Calculated formation energy and minimum optical phonon frequency for 8 crystals of two elements are given in the table. The calculations used WC as implemented in GPAW 26.7.0.

<table>
<tr><th>crystal</th><th>formation energy (eV/atom)</th><th>min. optical phonon at Γ (cm⁻¹)</th></tr>
<tr><td>VB2 (P6/mmm)</td><td>−0.76</td><td>477.27</td></tr>
<tr><td>In2Ge (antifluorite)</td><td>0.10</td><td>99.84</td></tr>
<tr><td>In2Si (antifluorite)</td><td>0.22</td><td>106.92</td></tr>
<tr><td>CrSi2 (fluorite)</td><td>0.16</td><td>248.10</td></tr>
<tr><td>PdTe (NiAs type)</td><td>−0.38</td><td>76.71</td></tr>
<tr><td>Al3Sn (Pm-3n)</td><td>0.20</td><td>−43.48</td></tr>
<tr><td>InN (wurtzite)</td><td>0.01</td><td>83.74</td></tr>
<tr><td>SiSn (wurtzite)</td><td>0.15</td><td>43.45</td></tr>
</table>

Comparing the formation energy with the minimum optical phonon frequency across the table, no consistent relation emerges. The formation energy ranges from −0.76 eV/atom for VB2 to 0.22 eV/atom for In2Si. In the table above, negative phonon frequencies denote imaginary frequencies. An imaginary frequency indicates that the structure is not stable in this form.